The following 10 crystals that contain sulfur were calculated with MACE-MPA-0 in MACE. The table gives their transverse speed of sound, elastic constant C33, elastic constant C13 and volume per atom.

```
crystal     structure  transverse speed of sound (km/s)  C33 (GPa)  C13 (GPa)  volume per atom (Å³)
Al2CS           P-4m2                             4.695        145      77.90                  15.3
Mg6ZnS7          R-3m                             3.848        141      37.11                  17.6
LiAlS2           P3m1                             3.016         66      21.65                  20.1
EuSnSO2        P4/mmm                             2.839        102      39.13                  17.2
La3Sb2S         P-3m1                             2.258         82      42.08                  31.7
MgSnTeS        P4/mmm                             2.205         80      19.01                  26.0
MgCd2SeS2        P3m1                             1.919         79      32.17                  26.5
MnAg2SnS4       I-42m                             1.704         59      46.51                  23.9
CsInS2         I4/mcm                             1.661         92       3.12                  32.1
Cd2Hg2SeS3        R3m                             1.545         79      31.26                  27.7
```

The transverse speed of sound ranges from 1.545 km/s for Cd2Hg2SeS3 to 4.695 km/s for Al2CS. The volume per atom mostly decreases as the transverse speed of sound increases, with some exceptions. The tendency does not hold for La3Sb2S and MnAg2SnS4. Although La3Sb2S has a higher transverse speed of sound (2.258 km/s against 1.704 km/s), its volume per atom is larger (31.7 Å³ against 23.9 Å³).